Computed band gaps of crystals of the NiAs type that contain sulfur

We calculate the band gaps of 7 crystals of the NiAs type that contain sulfur with r2SCAN, using the unnamed code, and collect the results below. The mean atomic mass column reflects the formula of each crystal, not a computed value.

```
crystal  band gap (eV)  mean atomic mass (u)
BeS                1.8                 20.54
MgS                4.1                 28.18
FeS                0.0                 43.95
NiS                0.7                 45.38
ZnS                0.8                 48.72
CdS                1.3                 72.23
BaS                2.8                 84.70
```

The mean atomic mass gives no useful indication of the band gap here. At 4.1 eV, the band gap of MgS is the largest in the set. FeS has the smallest, 0.0 eV.